Point defects in crystals that contain oxygen: density of states near the Fermi level, change in volume per atom and distance to the site's neighbours

The table lists the density of states near the Fermi level, change in volume per atom and distance to the site's neighbours of 8 point defects in crystals that contain oxygen. All values were calculated with r2SCAN+rVV10 in the unnamed plane-wave code.

\begin{tabular}{lrrrrr}
\hline
crystal & crystal structure & defect & DOS within 0.4 eV of the Fermi level (states/eV per atom) & change in volume (\%) & mean distance to neighbours (Å) \\
\hline
Sr2RuO4 & I4/mmm & N-doped, cell of 35 atoms & 0.503 & 0.5 & 1.8048 \\
IrO2 & P4\_2/mnm & Mn-doped, cell of 24 atoms & 0.417 & -1.5 & 1.9153 \\
Ti2O & CdI2 type & F-doped, cell of 27 atoms & 0.402 & 0.8 & 2.2175 \\
TaWO4 & Cmmm & 12.5\% Br & 0.354 & 19.6 & 2.6570 \\
BaRuO3 & P6\_3/mmc & Fe-doped, cell of 30 atoms & 0.311 & 0.7 & 2.0198 \\
SrCuO2 & P4/mmm & N-doped, cell of 32 atoms & 0.300 & 0.5 & 1.8839 \\
NaTiO2 & R3m & Co-doped, cell of 28 atoms & 0.205 & 0.8 & 2.1809 \\
SnO & P4/nmm & Br-doped, cell of 32 atoms & 0.109 & 9.0 & 2.9071 \\
\hline
\end{tabular}

On the whole, the change in volume per atom and the distance to the site's neighbours rise together, though not in every case. N-doped Sr2RuO4 and Mn-doped IrO2 are an exception. N-doped Sr2RuO4 has a larger change in volume per atom than Mn-doped IrO2 (0.5 % and −1.5 %), but a smaller distance to the site's neighbours (1.8048 Å and 1.9153 Å). The distance to the site's neighbours is largest for Br-doped SnO (2.9071 Å) and smallest for N-doped Sr2RuO4 (1.8048 Å).